Crystals of three elements: calculated net spin moments per atom

For 8 crystals of three elements, the net spin moments per atom given below were calculated with r2SCAN using the unnamed code. All structures were taken after a relaxation with PBE+D3(BJ). The mean atomic mass needs no calculation beyond the formula itself.

```
crystal   structure  mean atomic mass (u)  net moment per atom (μB)
VSnSe4         P2/m                  80.9                     0.000
ReW3Se8       P-6m2                 114.1                     0.081
LaCeTe6        Amm2                 130.6                     0.103
VWS4          P-3m1                  60.5                     0.153
VSnSe4         P3m1                  80.9                     0.182
VReS4         P-3m1                  60.9                     0.201
NiPS3          C2/m                  37.2                     0.400
MnCo5O12       C2/m                  30.1                     0.444
```

Of all entries, MnCo5O12 has the largest net spin moment per atom (0.444 μB) and VSnSe4 (P2/m) has the smallest (0.000 μB). The mean atomic mass and the net spin moment per atom tend to move in opposite directions: a higher mean atomic mass usually means a smaller net spin moment per atom.

For LaCeTe6 and VSnSe4 (P2/m), the mean atomic mass is 130.6 u and 80.9 u, and the net spin moment per atom is 0.103 μB and 0.000 μB. Here the crystal with the higher mean atomic mass has the larger net spin moment per atom, against the tendency. Averaged over the 3 crystals that contain selenium, the net spin moment per atom is 0.088 μB. For the remaining crystals the mean is 0.260 μB.